## In-plane Young's modulus and mean nearest-neighbour distance of single layers that contain bromine from calculation

Collected here are the in-plane Young's modulus and mean nearest-neighbour distance of 9 single layers that contain bromine. None of the values is taken from experiment, since each was obtained in a PET-MAD-S 1.6 calculation with UPET.

| crystal | in-plane Young's modulus (N/m) | mean nearest-neighbour distance (Å) |
|---|---|---|
| Mg3BrCl5 | 39 | 2.525 |
| ZnCdBr4 | 30 | 2.661 |
| NaSbBr4 | 16 | 2.832 |
| ZnHgBr4 | 11 | 2.662 |
| NbS2Br2 | 44 | 2.394 |
| AgSbBr4 | 14 | 2.820 |
| CuBr | 25 | 2.480 |
| MgBr2 | 34 | 2.682 |
| LiSbBr4 | 19 | 2.779 |

As a rule, though not without exceptions, the crystals with a larger mean nearest-neighbour distance are those with a lower in-plane Young's modulus. An exception to the trend appears when NaSbBr4 is compared with ZnHgBr4. The mean nearest-neighbour distance of NaSbBr4, 2.832 Å, is larger than that of ZnHgBr4, 2.662 Å, and still its in-plane Young's modulus is higher, 16 N/m against 11 N/m.

For ZnCdBr4 the mean nearest-neighbour distance is 2.661 Å and for ZnHgBr4 it is 2.662 Å, so the two hardly differ, yet the in-plane Young's modulus amounts to 30 N/m in the first case and 11 N/m in the second. At the upper end of the mean nearest-neighbour distance values stands NaSbBr4 with 2.832 Å, and at the lower end stands NbS2Br2 with 2.394 Å.